Lattice parameter a and elastic constant C44 of crystals with the Heusler structure

The following values of lattice parameter a and elastic constant C44 were obtained by calculation for 8 crystals with the Heusler structure. All calculations used MACE-MPA-0 as implemented in MACE 0.3.16.

| crystal | a (Å) | C44 (GPa) |
|---|---|---|
| Mg2AgAu | 6.617 | 45.4 |
| GaFeCo2 | 5.736 | 150.7 |
| AlFeCo2 | 5.720 | 145.5 |
| InFeCo2 | 5.980 | 110.0 |
| Al2CoPt | 5.942 | 91.6 |
| MnRh2Sn | 6.302 | 94.3 |
| Lu2MgAl | 7.226 | 55.7 |
| CuAg2Sn | 6.596 | 29.0 |

In general, the lattice parameter a is smaller where the elastic constant C44 is higher. Lu2MgAl and CuAg2Sn do not follow the tendency. The elastic constant C44 is 55.7 GPa for Lu2MgAl and 29.0 GPa for CuAg2Sn, so higher for Lu2MgAl, while the lattice parameter a of Lu2MgAl (7.226 Å) is larger than that of CuAg2Sn (6.596 Å).